### Crystals that contain cobalt: net spin moment per atom and minimum optical phonon frequency

Below are the calculated net spin moment per atom and minimum optical phonon frequency of 7 crystals that contain cobalt. The calculations used PBEsol as implemented in VASP.

| crystal | net moment per atom (μB) | min. optical phonon at Γ (cm⁻¹) |
|---|---|---|
| FeCoO2 (P4/mmm) | 1.73 | −146 |
| MnCoNiPd (Pmm2) | 1.55 | 134 |
| CoCu (NiAs type) | 0.76 | 90 |
| CoNiCu (I4mm) | 0.72 | 167 |
| CoNi2Cu (Pmm2) | 0.68 | 138 |
| CoW3 (Fm-3m) | 0.33 | 134 |
| Co2Si (antifluorite) | 0.18 | 243 |

In net spin moment per atom, the table spans from Co2Si, at 0.18 μB, up to FeCoO2, at 1.73 μB. There is a general tendency for a larger net spin moment per atom to go with a lower minimum optical phonon frequency. A departure from this pattern is seen for CoNiCu and CoW3. Their net spin moments per atom are 0.72 μB and 0.33 μB, so CoNiCu has the larger net spin moment per atom, but the minimum optical phonon frequencies are 167 cm⁻¹ and 134 cm⁻¹, so the minimum optical phonon frequency of CoNiCu is higher. Imaginary phonon frequencies are written as negative numbers in the following table, and any structure with such a frequency is not stable in the form considered.